### Crystals of three elements and their calculated band gaps

The table below lists the band gaps of 10 crystals of three elements, as calculated with WC in FLEUR. The structures on which these results rest had been relaxed with HSE06 beforehand. The column of mean atomic masses is derived from the formulas and not from the calculations.

| crystal | structure | mean atomic mass (u) | band gap (eV) |
|---|---|---|---|
| YCuO2 | R-3m | 46 | 2.63 |
| Cs2PtCl6 | Fm-3m | 75 | 2.12 |
| ZrSnO4 | P-4m2 | 46 | 1.96 |
| Pb2Bi2O7 | Fd-3m | 86 | 1.95 |
| MgCdS2 | P-4m2 | 50 | 1.94 |
| AlAgS2 | P3m1 | 50 | 1.66 |
| MgBeC | half-Heusler | 15 | 0.89 |
| AgGaS2 | P3m1 | 60 | 0.77 |
| InAgO2 | R-3m | 64 | 0.26 |
| Zn2SeO | P-4m2 | 56 | 0.25 |

In this table, the mean atomic mass and the band gap show no clear relation to each other. The band gap ranges from 0.25 eV for Zn2SeO to 2.63 eV for YCuO2. If we separate the 3 crystals that contain silver from the rest, we find a mean band gap of 0.90 eV for them and of 1.68 eV for the others. As a rule, WC underestimates band gaps in comparison with measurement.